The lattice parameter a and minimum direct gap of 6 crystals of space group Imm2 that contain arsenic are shown below. They were computed with CP2K 2026.2 at the PBE+D4 level.

```
crystal      a (Å)  minimum direct gap (eV)
In3AsP2     4.2311                      0.2
In5AsP4     4.2120                      0.3
AlGa2SbAs2  4.1352                      0.4
Al2GaAs3    4.0223                      1.4
AlGa2As2P   3.9713                      1.1
Al3AsP2     3.9099                      1.6
```

- In3AsP2 has the largest lattice parameter a in the table (4.2311 Å). The smallest belongs to Al3AsP2 (3.9099 Å).
- The lattice parameter a and the minimum direct gap tend to move in opposite directions. A larger lattice parameter a usually goes with a smaller minimum direct gap.
- Compare Al2GaAs3 and AlGa2As2P. The lattice parameter a is 4.0223 Å for Al2GaAs3 and 3.9713 Å for AlGa2As2P. The minimum direct gap is 1.4 eV for Al2GaAs3 and 1.1 eV for AlGa2As2P. So Al2GaAs3 has the larger lattice parameter a but the larger minimum direct gap.